A table of formation energy, volume per atom and density for crystals that contain gold

Using the unnamed code with PBEsol, the formation energy, volume per atom and density of 10 crystals that contain gold were calculated, and they are listed in the following table. The mean atomic mass is taken from the formula, so it is not an output of the calculations.

```
crystal      structure  mean atomic mass (u)  formation energy (eV/atom)  volume per atom (Å³)  density (g/cm³)
In3Au         P6_3/mmc                135.36                        0.01                 26.05            8.630
AlAu              R-3m                111.98                       -0.32                 16.57           11.219
ZrAu7Pt           Imm2                185.01                       -0.22                 17.18           17.880
VAu             P4/nmm                123.96                       -0.02                 15.04           13.686
RbAuI3            C2/m                132.63                       -0.85                 39.08            5.636
Au2Pb3O5F2      I4/mmm                 94.46                       -0.79                 15.36           10.214
Zr2CuAuSi4       P-4m2                 69.41                       -0.58                 15.86            7.268
LuAuO2        P6_3/mmc                100.98                       -2.22                 15.38           10.905
AuBi         NiAs type                202.97                       -0.06                 25.01           13.476
CuAg3Au2Sn2       Amm2                127.31                       -0.04                 17.64           11.983
```

The mean atomic mass and the volume per atom tend to rise together: a higher mean atomic mass usually goes with a larger volume per atom. VAu and Zr2CuAuSi4 break the pattern. The mean atomic mass is 123.96 u for VAu and 69.41 u for Zr2CuAuSi4, yet the volume per atom of VAu, 15.04 Å³, is smaller than the 15.86 Å³ of Zr2CuAuSi4. RbAuI3 has the largest volume per atom in the table, 39.08 Å³, and VAu has the smallest, 15.04 Å³.